# Calculated mean nearest-neighbour distances of crystals of space group Im-3m

For 8 crystals of space group Im-3m, GPAW calculations at the LDA level give the mean nearest-neighbour distances shown below. The mean atomic mass is not a calculated result. It follows from the formula.

```
crystal   mean atomic mass (u)  mean nearest-neighbour distance (Å)
MoF6                      30.0                               1.8052
MnGa4                     66.8                               2.3648
ScAl4Ni3                  41.1                               2.5748
SeS3                      43.8                               2.5931
Al4NiPt3                  94.0                               2.5976
Se3S                      67.2                               2.7117
Mn4Hg3Pd                 116.0                               2.7121
Nb3Au5                   157.9                               2.8154
```

The largest mean nearest-neighbour distance belongs to Nb3Au5 (2.8154 Å), the smallest to MoF6 (1.8052 Å). As mean nearest-neighbour distance rises, mean atomic mass mostly rises too. Compare ScAl4Ni3 with MnGa4. With 2.5748 Å, ScAl4Ni3 has the larger mean nearest-neighbour distance (against 2.3648 Å), yet its mean atomic mass of 41.1 u is lower than the 66.8 u of MnGa4. With almost equal mean nearest-neighbour distances, 2.5748 Å and 2.5976 Å, ScAl4Ni3 and Al4NiPt3 still differ clearly in mean atomic mass: 41.1 u against 94.0 u.